Calculated values (PBEsol, VASP 6.6.1) of the formation energy, density of states near the Fermi level and band gap are listed for 19 crystals that contain oxygen.

| crystal | formation energy (eV/atom) | DOS within 0.2 eV of the Fermi level (states/eV per atom) | band gap (eV) |
|---|---|---|---|
| NaAgHgO2 (I4mm) | −0.587 | 0.1 | 0.00 |
| LaYV2O6 (P-3m1) | −2.842 | 0.5 | 0.00 |
| La2GaRuO6 (P4/mmm) | −2.427 | 0.3 | 0.00 |
| YFeO3 (cubic perovskite) | −2.329 | 0.5 | 0.00 |
| K2PdPbO4 (I-4m2) | −0.914 | 0.2 | 0.00 |
| MnAlBi2O6 (R3) | −1.815 | 0.3 | 0.00 |
| Zr2SiO3 (P-6m2) | −2.012 | 0.5 | 0.00 |
| GaHgO2 (P6_3/mmc) | −1.224 | 0.4 | 0.00 |
| SrCuPbO3 (Imm2) | −1.542 | 0.1 | 0.00 |
| TaTeO (Pmn2_1) | −1.247 | 0.6 | 0.00 |
| La2Ti2SO5 (P4/mmm) | −3.013 | 0.4 | 0.00 |
| Y2MnCoO6 (P-6m2) | −2.492 | 0.4 | 0.00 |
| NaNdTa2O6 (Fm-3m) | −2.855 | 0.9 | 0.00 |
| Fe2SeO (R-3m) | −0.345 | 0.9 | 0.00 |
| Sr2TiNbO6 (Fm-3m) | −3.153 | 0.2 | 0.00 |
| SrNbRu2O6 (Fm-3m) | −1.196 | 0.9 | 0.00 |
| CaGeSnPb5O2 (Amm2) | −0.554 | 0.3 | 0.00 |
| LiMoO2 (R-3m) | −1.980 | 0.2 | 0.00 |
| YZnFeO4 (R3m) | −2.143 | 0.5 | 0.00 |

Formation energy: maximum −0.345 eV/atom (Fe2SeO), minimum −3.153 eV/atom (Sr2TiNbO6). No clear link between density of states near the Fermi level and formation energy is visible here.